All 12 films with (0001) faces in the table were run through VASP 6.6.1 with PBE to obtain their density of states near the Fermi level and work function. Relaxation of the structures was done separately, with PBEsol, ahead of these runs.

```
crystal          crystal structure                     film  DOS within 0.2 eV of the Fermi level (states/eV per atom)  work function (eV)
NbSi2(0001)                 P6_422                    6.6 Å                                                      0.896               4.059
Ti9Ga2In(0001)                   –   7 Å, Ga at the surface                                                      1.424               4.221
Ta5Al4Ge6(0001)                  –  11 Å, Al at the surface                                                      0.601               4.115
Co3Ni2(0001)                     –  10 Å, Ni at the surface                                                      1.208               4.950
Rh(0001)                         –  11 Å, Rh at the surface                                                      1.677               5.223
Pd(0001)                  P6_3/mmc                   11.3 Å                                                      2.190               5.249
RbSn3(0001)                      –   8 Å, Rb at the surface                                                      0.408               2.149
NiPt2(0001)              CdI2 type                    6.5 Å                                                      1.338               5.333
Hf2Ti9In(0001)                   –   7 Å, Hf at the surface                                                      1.677               4.255
Ti(0001)                    P6/mmm                   12.1 Å                                                      0.971               3.326
Rh3Ru2(0001)                     –  11 Å, Ru at the surface                                                      1.532               5.285
Co(0001)                         –  10 Å, Co at the surface                                                      0.952               4.974
```

Looking down the work function column, the values run from 2.149 eV for RbSn3(0001) to 5.333 eV for NiPt2(0001). As a rule, though with exceptions, the work function is larger in crystals whose density of states near the Fermi level is higher. Compared with NiPt2(0001), Hf2Ti9In(0001) has a higher density of states near the Fermi level, 1.677 states/eV per atom against 1.338 states/eV per atom, and nevertheless a smaller work function, 4.255 eV against 5.333 eV. With almost equal density of states near the Fermi level, 0.971 states/eV per atom for Ti(0001) and 0.952 states/eV per atom for Co(0001), the two still end up far apart in work function, at 3.326 eV and 4.974 eV.